**Summary: density of states near the Fermi level, mean nearest-neighbour distance and density of crystals of four elements**

Using GPAW 26.7.0 with PBEsol, I calculated the density of states near the Fermi level, mean nearest-neighbour distance and density of 7 crystals of four elements, and these are the values.

```
crystal	DOS within 0.2 eV of the Fermi level (states/eV per atom)	mean nearest-neighbour distance (Å)	density (g/cm³)
HgPbTeSe (P4/mmm)	0.267	2.950	9.06
Mg2Co3Cu3C2 (P-4m2)	0.595	2.052	6.57
Hg2SnTeSe2 (Immm)	0.259	2.878	8.83
HfTaVSi6 (P2)	0.268	2.540	7.47
ZrHfTi2Si4 (Pm)	0.283	2.524	6.24
MnNiSeS (Pmc2_1)	0.418	2.211	5.48
TiInFeCo (F-43m)	0.320	2.587	8.64
```

Of all entries, HgPbTeSe shows the highest density, at 9.06 g/cm³, while the lowest density belongs to MnNiSeS, at 5.48 g/cm³. As a tendency, I see a larger mean nearest-neighbour distance in the crystals whose density is higher. This does not hold for Mg2Co3Cu3C2 and ZrHfTi2Si4. With 6.57 g/cm³ against 6.24 g/cm³, Mg2Co3Cu3C2 has the higher density, yet its mean nearest-neighbour distance is smaller: 2.052 Å against 2.524 Å.